# Surface energy and mean nearest-neighbour distance of films that contain indium

The following table gathers 14 films that contain indium, together with their surface energy and mean nearest-neighbour distance as calculated at the MACE-MPA-0 level in MACE 0.3.16.

| crystal | crystal structure | film | surface energy (J/m²) | mean nearest-neighbour distance (Å) |
|---|---|---|---|---|
| ScIn2Cu3O6(010) | C2/m | 14.8 Å | 0.86 | 1.9250 |
| ScInO3(11-20) | R3m | 6.8 Å | 0.91 | 2.0374 |
| GaInSbN(11-20) | P3m1 | 3.9 Å | 0.25 | 2.1195 |
| In2O3(010) | Pbcn | 8.4 Å | 1.28 | 2.1307 |
| GaInS3(010) | Cm | 7.7 Å | 0.25 | 2.2879 |
| GaIn3P4(010) | Cm | 4.1 Å | 0.50 | 2.4196 |
| In2TlP3(11-20) | P3m1 | 8.4 Å | 0.48 | 2.5503 |
| In2SbAs(11-20) | P3m1 | 4.5 Å | 0.33 | 2.6696 |
| In4NiAg(100) | I422 | 10.0 Å | 0.47 | 2.7199 |
| AlIn2Sb3(11-20) | P3m1 | 9.1 Å | 0.41 | 2.7568 |
| GaInBi2(11-20) | P3m1 | 9.2 Å | 0.22 | 2.8011 |
| InSb(10-10) | wurtzite | 4.0 Å | 0.33 | 2.8580 |
| Al5In(010) | C2/m | 4.5 Å | 0.88 | 2.9087 |
| Sc2In(11-20) | P6_3/mmc | 7.5 Å | 1.07 | 3.0265 |

The surface energy ranges from 0.22 J/m² for GaInBi2(11-20) up to 1.28 J/m² for In2O3(010). The mean nearest-neighbour distance and the surface energy do not appear to be related in any clear way for these crystals. With mean nearest-neighbour distances of 2.1195 Å and 2.1307 Å, GaInSbN(11-20) and In2O3(010) are practically alike in this respect, but their surface energies of 0.25 J/m² and 1.28 J/m² are clearly apart.